For 6 crystals that contain carbon, the table gives the densities of states near the Fermi level as obtained from LDA calculations carried out with Elk. These calculations start from structures relaxed with PBE, not with the method used for the properties themselves. The mean atomic mass is simply obtained from the formula, whereas the other values come from the calculations.

```
crystal    structure  mean atomic mass (u)  DOS within 0.2 eV of the Fermi level (states/eV per atom)
MoC        NiAs type                    54                                                      0.386
AlMo4P2C       P-3m1                    61                                                      0.796
Li2Be2TeC       P4mm                    29                                                      0.174
VC         rock salt                    31                                                      0.570
Si5Ge3C2       I-4m2                    38                                                      0.130
NbWSiC           R3m                    79                                                      0.793
```

On the whole, the density of states near the Fermi level is higher where the mean atomic mass is higher. MoC and VC show that the rule can fail. The mean atomic mass is higher for MoC (54 u) than for VC (31 u), whereas the density of states near the Fermi level is lower for MoC (0.386 states/eV per atom) than for VC (0.570 states/eV per atom).